Crystals of space group Pmmn that contain carbon: lattice parameter b and lattice parameter c

Here you will find 13 crystals of space group Pmmn that contain carbon, each with its lattice parameter b and lattice parameter c. None of these values are measured. They come from r2SCAN calculations run in VASP 6.6.1.

| crystal | b (Å) | c (Å) |
|---|---|---|
| Zr2SiC | 5.1679 | 7.571 |
| Nb2SiC | 4.8015 | 7.562 |
| Hf2SiC | 5.1097 | 7.519 |
| Ti2SiC | 4.8454 | 7.287 |
| ZrHfC2 | 4.6731 | 6.610 |
| ZrNbC2 | 4.5998 | 6.496 |
| ScTaC2 | 4.5266 | 6.477 |
| ZrTiC2 | 4.5583 | 6.400 |
| TaNbC2 | 4.4761 | 6.329 |
| TiTaC2 | 4.4118 | 6.220 |
| Ti2CN | 4.2776 | 6.074 |
| OsC2 | 4.1443 | 5.847 |
| RuC2 | 4.2680 | 5.328 |

As a rule, the lattice parameter c is larger where the lattice parameter b is larger. This is a tendency, not a strict law. Compare Hf2SiC with Nb2SiC. Although Hf2SiC has the larger lattice parameter b (5.1097 Å, against 4.8015 Å), its lattice parameter c of 7.519 Å is smaller than the 7.562 Å of Nb2SiC. Not every group series is regular. In Ti2SiC 7.287 Å, Zr2SiC 7.571 Å, Hf2SiC 7.519 Å, with one element moving down its group, the lattice parameter c does not rise or fall steadily.